Calculated elastic constant C11, bulk modulus and longitudinal speed of sound of crystals that contain cobalt

The table below gives the elastic constant C11, bulk modulus and longitudinal speed of sound of 15 crystals that contain cobalt, as calculated with MACE-MPA-0 in MACE.

| crystal | structure | C11 (GPa) | bulk modulus (GPa) | longitudinal speed of sound (km/s) |
|---|---|---|---|---|
| CoCuW6 | Pm-3 | 443.37 | 244.14 | 4.8 |
| NbFeCoSi | F-43m | 346.42 | 286.54 | 6.9 |
| Co2NiPd | R-3m | 325.72 | 185.41 | 5.5 |
| MnCoOsSi | F-43m | 311.60 | 218.76 | 5.6 |
| Fe2Co2Ni7Cu | P-4m2 | 273.65 | 193.84 | 6.1 |
| GaCo3Ge2 | P6/mmm | 269.19 | 157.34 | 5.9 |
| MnCo6Pt | Fm-3m | 251.48 | 169.83 | 5.3 |
| AlCoRu | I4mm | 238.70 | 153.48 | 5.6 |
| CoAgRu2 | P6/mmm | 222.67 | 131.07 | 4.7 |
| CoGe | CsCl type | 214.93 | 182.80 | 4.9 |
| Al5Co3 | Im-3m | 195.08 | 156.38 | 6.9 |
| Al2CoCu | R3m | 181.96 | 123.85 | 5.8 |
| Ti3Co3Si2Pb | P-62m | 162.81 | 132.91 | 5.1 |
| Sc2GaCo | P4/mmm | 140.21 | 87.68 | 5.3 |
| TiAl2Co | R3m | 127.63 | 109.82 | 5.4 |

- A tendency can be seen for the bulk modulus to be higher where the elastic constant C11 is higher.
- This does not hold for GaCo3Ge2 and CoGe. The elastic constant C11 of GaCo3Ge2 is higher (269.19 GPa against 214.93 GPa), but its bulk modulus is lower, at 157.34 GPa against 182.80 GPa.
- The highest elastic constant C11 in the table is found for CoCuW6 (443.37 GPa), and the lowest for TiAl2Co (127.63 GPa).